**Crystals of space group P4/mmm that contain oxygen: minimum direct gap and effective electron mass from calculation**

Listed here are 6 crystals of space group P4/mmm that contain oxygen together with their minimum direct gap and effective electron mass, which were obtained from r2SCAN+rVV10 calculations in the unnamed plane-wave code. Prior to computing the properties, each structure was relaxed with PBEsol. The mean atomic mass is not a calculated result but follows directly from the chemical formula.

| crystal | minimum direct gap (eV) | mean atomic mass (u) | electron mass (mₑ) |
|---|---|---|---|
| La2YAlO6 | 2.188 | 49 | 0.660 |
| BaSc2HfO6 | 2.009 | 50 | 0.632 |
| BaHfIn2O6 | 2.191 | 64 | 0.626 |
| La2LuAlO6 | 1.484 | 58 | 0.618 |
| La2ScAlO6 | 3.395 | 45 | 0.587 |
| BaHfAl2O6 | 3.023 | 47 | 0.566 |

Moving to entries with a higher mean atomic mass, one usually finds that the minimum direct gap is smaller. Compared with BaSc2HfO6, BaHfIn2O6 has a higher mean atomic mass (64 u vs. 50 u) and still a larger minimum direct gap (2.191 eV vs. 2.009 eV), contrary to the trend.